Mean nearest-neighbour distance, density and shear modulus across crystals that contain molybdenum

Here are 6 crystals that contain molybdenum. We calculated their mean nearest-neighbour distance, density and shear modulus with SevenNet-0, using SevenNet. The mean atomic mass isn't a calculated result. It follows straight from the formula.

```
crystal,structure,mean nearest-neighbour distance (Å),mean atomic mass (u),density (g/cm³),shear modulus (GPa)
MoSnS4,Imma,2.4676,57.1,4.191,12.6
CrMoC2,R-3m,2.1138,43.0,7.407,39.5
Hf2TiMoSi8,P2,2.5747,60.5,6.701,48.5
WMoSi4,C2/m,2.6057,65.4,7.936,58.1
Co6WMo,P4/mmm,2.5414,79.2,11.311,83.3
HfTi2MoN4,P4mm,2.1052,53.3,8.592,84.2
```

Put the shear modulus next to the density. Mostly, when one goes up, so does the other. The trend isn't perfect. Compare Hf2TiMoSi8 with CrMoC2. Shear modulus: 48.5 GPa and 39.5 GPa. Density: 6.701 g/cm³ and 7.407 g/cm³. So Hf2TiMoSi8 has the higher shear modulus, but its density is lower. Which crystal has the highest shear modulus? That's HfTi2MoN4, at 84.2 GPa. The lowest belongs to MoSnS4, at 12.6 GPa.